Table of maximum gap near the Fermi level and substitution energy for point defects in crystals that contain antimony

The table lists maximum gap near the Fermi level and substitution energy for 6 point defects in crystals that contain antimony, calculated with PBE in Quantum ESPRESSO.

```
crystal,crystal structure,defect,max. gap near the Fermi level (eV),substitution energy (eV)
Al4GaSbAs4,R3m,"Ge-doped, cell of 30 atoms",0.3,1.45
Al3Sb2As,P3m1,"Sn-doped, cell of 24 atoms",0.4,1.14
ScNiSb,half-Heusler,"Si-doped, cell of 24 atoms",0.3,0.71
BiSb3Te6,–,"I-doped, sheet, cell of 20 atoms",0.6,0.16
CuSbS2,Pnma,"Pb-doped, cell of 32 atoms",0.7,-0.28
B2SbAs,R3m,"Si-doped, cell of 28 atoms",0.8,-0.60
```

The substitution energy and the maximum gap near the Fermi level tend to move in opposite directions across the table. Sn-doped Al3Sb2As and Si-doped ScNiSb go against this: Sn-doped Al3Sb2As has the higher substitution energy (1.14 eV against 0.71 eV), yet its maximum gap near the Fermi level is larger, 0.4 eV against 0.3 eV. The defects carry no charge. Each energy assumes atoms are exchanged with the pure elements.